Each of the 10 films with (100) faces that contain nickel in the table has its mean nearest-neighbour distance and surface energy from a calculation with PET-OMat-S, run in UPET.

```
crystal          crystal structure    film  mean nearest-neighbour distance (Å)  surface energy (J/m²)
VNi2(100)                     Immm   3.7 Å                               2.3580                    2.6
Fe2CoNi(100)                 I-4m2   5.3 Å                               2.4597                    2.4
CoNi2Si6(100)                 Immm   5.7 Å                               2.3160                    1.4
Be3Ni(100)                  I4/mmm   4.7 Å                               2.1762                    2.3
Ni2Ag3(100)                   C2/m   7.6 Å                               2.6244                    1.2
ZnNiSn8(100)                  C222  12.9 Å                               2.6832                    0.5
FeCoNi(100)                   I4mm   4.9 Å                               2.3913                    2.4
Ni4SiGe(100)                Pmn2_1   3.7 Å                               2.3746                    1.7
NiGe(100)                     Pnma   5.4 Å                               2.3396                    1.5
La3Ni2B2N3(100)             I4/mmm   5.6 Å                               1.9605                    1.4
```

ZnNiSn8(100) has the largest mean nearest-neighbour distance in the table, 2.6832 Å, and La3Ni2B2N3(100) has the smallest, at 1.9605 Å. No clear connection between the mean nearest-neighbour distance and the surface energy appears among these crystals. For VNi2(100) and NiGe(100), the mean nearest-neighbour distances almost match at 2.3580 Å and 2.3396 Å, yet the surface energies are clearly apart, 2.6 J/m² against 1.5 J/m².